## Point defects in crystals that contain silicon and their distance to the site's neighbours, change in volume per atom and maximum gap near the Fermi level

All entries are calculated values: the distance to the site's neighbours, change in volume per atom and maximum gap near the Fermi level of 16 point defects in crystals that contain silicon, computed with r2SCAN using VASP.

| crystal | crystal structure | defect | mean distance to neighbours (Å) | change in volume (%) | max. gap near the Fermi level (eV) |
|---|---|---|---|---|---|
| ScTaSi2O8 | I-4m2 | Ge-doped, cell of 36 atoms | 1.7251 | 1.429 | 4.09 |
| Si3Bi2O9 | P6_3/m | Se-doped, cell of 28 atoms | 2.2408 | 8.715 | 3.43 |
| Ge2SiN4 | I-42d | Ga-doped, cell of 28 atoms | 1.9135 | 0.842 | 2.89 |
| TiSiN2O | P2_1 | 16.7% Sc | 2.0511 | 1.777 | 2.83 |
| SiGe5N8 | Pm | S-doped, cell of 28 atoms | 2.2148 | 5.898 | 2.18 |
| ZrSiO4 | I4_1/amd | Cr-doped, cell of 48 atoms | 1.7507 | 1.131 | 1.72 |
| HfSiC2 | R3m | Al-doped, cell of 28 atoms | 2.1078 | 0.987 | 1.61 |
| SiC | zinc blende | S-doped, cell of 54 atoms | 2.1976 | 1.722 | 1.60 |
| CdSiAs2 | I-42d | Ag-doped, cell of 32 atoms | 2.5838 | −0.560 | 1.04 |
| Si | diamond | Ga-doped, cell of 32 atoms | 2.3877 | 0.388 | 0.69 |
| Os2Si3 | Pbcn | P-doped, cell of 40 atoms | 2.6407 | −0.024 | 0.59 |
| Si13Ge3 | Cm | Al-doped, cell of 32 atoms | 2.4331 | 0.776 | 0.50 |
| Si2GeSn | R3m | As-doped, cell of 28 atoms | 2.4364 | −0.939 | 0.47 |
| Si2Ge | C2/m | As-doped, cell of 24 atoms | 2.4493 | −0.232 | 0.44 |
| SiGe7 | P-4m2 | P-doped, cell of 32 atoms | 2.3829 | −0.217 | 0.30 |
| Si3Sn | P2/m | 4.17% P | 2.4750 | −0.506 | 0.29 |

A larger maximum gap near the Fermi level is, for most entries, accompanied by a larger change in volume per atom. This does not apply to every pair. Ga-doped Ge2SiN4 has a larger maximum gap near the Fermi level than S-doped SiC (2.89 eV and 1.60 eV) and nevertheless a smaller change in volume per atom (0.842 % and 1.722 %). The change in volume per atom ranges from −0.939 % for As-doped Si2GeSn to 8.715 % for Se-doped Si3Bi2O9. The 4 crystals that contain oxygen have a mean change in volume per atom of 3.263 %, compared with 0.678 % for the others.